The density, band gap and effective hole mass of crystals that contain silicon

The table below lists the density, band gap and effective hole mass of 7 crystals that contain silicon. All values were calculated with PBE in Quantum ESPRESSO.

```
crystal    structure  density (g/cm³)  band gap (eV)  hole mass (mₑ)
TiSi3O8         Immm              4.1           1.77             1.5
TiSi2O6           C2              2.4           4.16             2.7
Zr3Si3N8          R3              4.6           2.46             2.0
CaSiGe2S5         Cm              3.2           0.53             0.5
SiSnC2        P6_3mc              5.3           1.13             0.5
YInSi2O7          C2              4.4           3.55             2.5
Hf2SiN4        I-42d              8.3           1.62             1.0
```

At 4.16 eV, the band gap of TiSi2O6 is the largest in the table. At the other end stands CaSiGe2S5, with 0.53 eV. Where the effective hole mass is larger, the band gap is usually larger too.